### Poisson's ratio, lattice parameter a and longitudinal speed of sound of crystals of space group P-4m2

For 12 crystals of space group P-4m2 I computed the Poisson's ratio, lattice parameter a and longitudinal speed of sound with EAM in LAMMPS 22 Jul 2025, and the results are collected in the table below. The mean atomic mass column comes straight from the chemical formula rather than from the calculations.

| crystal | Poisson's ratio | mean atomic mass (u) | a (Å) | longitudinal speed of sound (km/s) |
|---|---|---|---|---|
| Fe2Co3Cu3 | 0.329 | 60 | 3.599 | 4.76 |
| FeCo3Ni3Pd | 0.337 | 64 | 3.612 | 5.10 |
| FeCo2Ni4Pt | 0.342 | 75 | 3.583 | 4.90 |
| Co3Ni3Pt2 | 0.363 | 93 | 3.599 | 4.61 |
| AlPtMo6 | 0.306 | 100 | 5.064 | 6.02 |
| Fe2Ni3Pt3 | 0.375 | 109 | 3.659 | 4.23 |
| Fe2Co3Pt3 | 0.377 | 109 | 3.684 | 4.33 |
| Fe2Ni3Au3 | 0.376 | 110 | 3.759 | 3.70 |
| FeNi3Pt4 | 0.373 | 127 | 3.766 | 4.14 |
| Fe3Co2Pt7 | 0.371 | 138 | 3.756 | 4.39 |
| TaW7 | 0.292 | 183 | 5.136 | 4.85 |
| TaPt2W5 | 0.311 | 186 | 5.130 | 4.81 |

The Poisson's ratio spans from 0.292 for TaW7 up to 0.377 for Fe2Co3Pt3. On the whole, a higher longitudinal speed of sound goes along with a lower Poisson's ratio in this set. The trend breaks for FeCo3Ni3Pd relative to TaW7, where a higher longitudinal speed of sound (5.10 km/s rather than 4.85 km/s) comes with a Poisson's ratio that is higher, namely 0.337 rather than 0.292. The mean Poisson's ratio is 0.360 over the 8 crystals that contain iron and 0.318 over the others.